We report calculated volume per atom and minimum direct gap for 7 crystals of space group Pmm2. Calculations used revPBE in SIESTA.

<table>
<tr><th>crystal</th><th>volume per atom (Å³)</th><th>minimum direct gap (eV)</th></tr>
<tr><td>BC2N</td><td>6.04</td><td>1.9</td></tr>
<tr><td>BPC2</td><td>8.57</td><td>1.0</td></tr>
<tr><td>MgCdSeS</td><td>27.45</td><td>1.7</td></tr>
<tr><td>Pb2SeS</td><td>30.07</td><td>0.7</td></tr>
<tr><td>CaCdSeS</td><td>31.71</td><td>1.9</td></tr>
<tr><td>CdSnSeS</td><td>33.56</td><td>1.2</td></tr>
<tr><td>KScTeS</td><td>38.05</td><td>1.5</td></tr>
</table>

KScTeS has the largest volume per atom in the table (38.05 Å³), and BC2N has the smallest volume per atom (6.04 Å³). Volume per atom varies independently of minimum direct gap across the listed crystals, as far as the table shows. The 4 crystals that contain selenium have a mean volume per atom of 30.70 Å³, against 17.55 Å³ for the remainder.